**Crystals of space group R3 and their formation energy, density, band gap and net spin moment per atom**

We look at the formation energy, density, band gap and net spin moment per atom of 8 crystals of space group R3. The numbers are calculated, not measured. The method is r2SCAN, and the program is VASP.

| crystal | formation energy (eV/atom) | density (g/cm³) | band gap (eV) | net moment per atom (μB) |
|---|---|---|---|---|
| LaFeBi2O6 | −1.916 | 7.87 | 1.91 | 0.500 |
| BaTiFe2O6 | −2.436 | 5.54 | 1.52 | 0.000 |
| TiV2RuO6 | −2.454 | 5.62 | 0.20 | 0.400 |
| TiRu2BiO6 | −1.589 | 7.81 | 0.00 | 0.100 |
| Fe3SeO6 | −1.195 | 5.11 | 0.00 | 0.443 |
| Sc2TiInO6 | −3.140 | 4.91 | 0.00 | 0.100 |
| V2MnRuO6 | −2.134 | 5.79 | 0.00 | 0.700 |
| Hf2ZnCuO6 | −2.670 | 8.47 | 0.00 | 0.100 |

The density is highest for Hf2ZnCuO6 (8.47 g/cm³). It is lowest for Sc2TiInO6 (4.91 g/cm³). Compare the density with the net spin moment per atom. No clear pattern connects the two in this table.